Crystals that contain iodine: calculated minimum direct gap and mean nearest-neighbour distance

Calculations with r2SCAN+rVV10 in VASP give the minimum direct gap and mean nearest-neighbour distance listed below for 15 crystals that contain iodine. The column of mean atomic mass requires no calculation, as it is determined by the formula.

| crystal | minimum direct gap (eV) | mean atomic mass (u) | mean nearest-neighbour distance (Å) |
|---|---|---|---|
| LiI (rock salt) | 5.16 | 66.92 | 2.9857 |
| LiI (I4/mmm) | 4.77 | 66.92 | 2.8201 |
| KI (rock salt) | 4.57 | 83.00 | 3.5068 |
| CdI2 (CdI2 type) | 3.08 | 122.07 | 3.0004 |
| TlI (zinc blende) | 2.99 | 165.64 | 3.3797 |
| CdI2 (R-3m) | 2.56 | 122.07 | 3.0002 |
| BiIO (P4/nmm) | 2.16 | 117.29 | 2.6823 |
| HgI (I4/mmm) | 2.12 | 163.75 | 2.7015 |
| SbSI (Pnma) | 1.98 | 93.57 | 2.6924 |
| CsPbI3 (cubic perovskite) | 1.62 | 144.16 | 3.4060 |
| IrTe6I3 (R-3c) | 0.99 | 133.85 | 2.8081 |
| AgIO4 (I-42m) | 0.92 | 49.79 | 1.8891 |
| ZrTiI2N2 (Pmm2) | 0.77 | 70.15 | 2.3422 |
| PtIClO8 (R3) | 0.44 | 44.13 | 1.6942 |
| LiAlI4 (P-4m2) | 0.40 | 90.25 | 2.6946 |

As a general tendency, the minimum direct gap is larger where the mean nearest-neighbour distance is larger. An exception is found in CsPbI3 and LiI (I4/mmm): although the mean nearest-neighbour distance of CsPbI3 is larger (3.4060 Å against 2.8201 Å), its minimum direct gap is smaller than that of LiI (I4/mmm) (1.62 eV against 4.77 eV). Similarly, IrTe6I3 and BiIO do not conform. The mean nearest-neighbour distance of IrTe6I3, 2.8081 Å, is larger than the 2.6823 Å of BiIO. Even so, the minimum direct gap of IrTe6I3 (0.99 eV) is smaller than that of BiIO (2.16 eV). Of all crystals listed, KI has the largest mean nearest-neighbour distance (3.5068 Å), while PtIClO8 has the smallest (1.6942 Å).